**Calculated maximum atomic spin moments of crystals that contain vanadium**

For 6 crystals that contain vanadium, the maximum atomic spin moments were calculated with LAK, using VASP, and are collected in the following table. The calculations were done on structures that had previously been relaxed with r2SCAN. The mean atomic mass is listed for reference. It follows from the formula and is not a result of the calculations.

```
crystal           max. spin moment of an atom (μB)  mean atomic mass (u)
HfTi2VO8 (P-4m2)                              1.04                 37.76
VO2 (Pbcn)                                    1.14                 27.65
Zr2NbVO8 (I-4)                                1.83                 37.86
HfVW2O8 (P-4m2)                               1.96                 60.43
TaNb2VO8 (Cmm2)                               2.33                 45.47
VCuI2F (P2/m)                                 2.66                 77.46
```

A tendency can be seen for the maximum atomic spin moment to be larger where the mean atomic mass is higher. Against this tendency, HfTi2VO8 has a higher mean atomic mass than VO2 (37.76 u against 27.65 u) and still a smaller maximum atomic spin moment (1.04 μB against 1.14 μB).